### Calculated formation energy and band gap for a set of crystals that contain scandium

Tabulated are calculated formation energy and band gap (PBEsol, SIESTA 5.4.2) for 13 crystals that contain scandium.

\begin{tabular}{lrrr}
\hline
crystal & structure & formation energy (eV/atom) & band gap (eV) \\
\hline
Sc2AlFeO6 & R3 & -3.027 & 0.83 \\
Sc2Ga2SiO8 & C2/m & -2.776 & 3.12 \\
MgScNO & P4/mmm & -2.525 & 0.78 \\
Sc2TiN3 & P-3m1 & -2.298 & 0.00 \\
Sc4InN5 & R-3m & -1.891 & 0.38 \\
Ba4ScNbSe8 & C2/m & -1.761 & 0.00 \\
Sc2N & I4\_1/amd & -1.544 & 0.00 \\
ScAl2InN4 & P4mm & -1.217 & 0.60 \\
ScHfSb & P4/nmm & -0.708 & 0.00 \\
ScTiInC & P-6m2 & -0.688 & 0.00 \\
Sc2Co2SiSn & Fmm2 & -0.341 & 0.00 \\
ScB4As5 & R3m & -0.056 & 0.00 \\
ScInSn & half-Heusler & 0.006 & 0.00 \\
\hline
\end{tabular}

ScInSn has the highest formation energy (0.006 eV/atom), Sc2AlFeO6 the lowest (-3.027 eV/atom). Where the formation energy is higher, the band gap is usually smaller. Compared with Sc2TiN3, ScAl2InN4 has a higher formation energy, -1.217 eV/atom against -2.298 eV/atom, but a larger band gap, 0.60 eV against 0.00 eV. A mean formation energy of -2.776 eV/atom holds for the 3 crystals that contain oxygen, compared with -1.050 eV/atom for the others.

Measured band gaps are usually larger than those calculated with PBEsol.